For this part of the work we calculated the volume per atom and density of 13 crystals that contain aluminium, using GFN1-xTB as implemented in tblite, and the results are collected in the table below. The column for mean atomic mass is derived from the formulas alone and required no calculation.

| crystal | structure | volume per atom (Å³) | density (g/cm³) | mean atomic mass (u) |
|---|---|---|---|---|
| Al6As3P2N | P3m1 | 20.01 | 3.200 | 38.6 |
| AlGa7As6N2 | R3m | 20.86 | 4.938 | 62.0 |
| Al2AsP | Cc | 21.44 | 3.095 | 40.0 |
| Al8SbP7 | R3m | 21.82 | 2.637 | 34.7 |
| Al5GaAs6 | P-4m2 | 22.06 | 4.104 | 54.5 |
| Al6GaInAs2P6 | Cm | 22.09 | 3.205 | 42.6 |
| Al3Ga2As4P | I-4m2 | 22.41 | 4.082 | 55.1 |
| Al4GaInAs6 | C222 | 22.63 | 4.538 | 61.8 |
| GaAlAs2 | P1 | 22.80 | 4.490 | 61.6 |
| AlGa4As3P2 | Cm | 22.94 | 4.290 | 59.3 |
| AlGa4SbP4 | Cm | 23.25 | 3.940 | 55.2 |
| Ga3AlAs4 | I-42m | 23.39 | 4.756 | 67.0 |
| AlGa3SbAs3 | P3m1 | 24.53 | 4.930 | 72.8 |

The largest volume per atom in the table belongs to AlGa3SbAs3 (24.53 Å³), and the smallest to Al6As3P2N (20.01 Å³). The table suggests that a higher mean atomic mass goes, more often than not, with a larger volume per atom. Against this trend, AlGa7As6N2 combines a higher mean atomic mass than Al3Ga2As4P (62.0 u versus 55.1 u) with a volume per atom that is smaller (20.86 Å³ versus 22.41 Å³). On average, the volume per atom is 22.70 Å³ among the 10 crystals that contain gallium, compared with 21.09 Å³ among the rest of the table.

Whether each of these crystals can be prepared is not something the calculations can answer, and a number of them exist only on paper.